Calculations with r2SCAN in VASP have now been completed for 7 films with (101) faces, and the table presents the resulting density of states near the Fermi level and maximum atomic spin moment. All calculations start from structures that had previously been relaxed with PBE.

```
crystal	crystal structure	film	DOS within 0.2 eV of the Fermi level (states/eV per atom)	max. spin moment of an atom (μB)
KNi2S2(101)	I4/mmm	3.7 Å	0.3	0.375
SrFe2As2(101)	I4/mmm	7.5 Å	0.5	2.596
SrFe2BiAs(101)	–	8 Å, Bi at the surface	0.5	2.748
CaFe2SbP(101)	–	7 Å, Sb at the surface	0.6	2.667
CaFe2AsP(101)	–	7 Å, As at the surface	0.6	2.481
SrCo2As2(101)	I4/mmm	3.8 Å	0.6	1.536
CaCo2As2(101)	I4/mmm	3.7 Å	0.6	1.333
```

At the upper end of the range, SrFe2BiAs(101) reaches a maximum atomic spin moment of 2.748 μB. At the lower end stands KNi2S2(101), with 0.375 μB. A comparison of maximum atomic spin moment and density of states near the Fermi level across the table reveals no clear trend. Averaged over the 4 crystals that contain iron, the maximum atomic spin moment is 2.623 μB. For the remaining crystals the mean is 1.081 μB.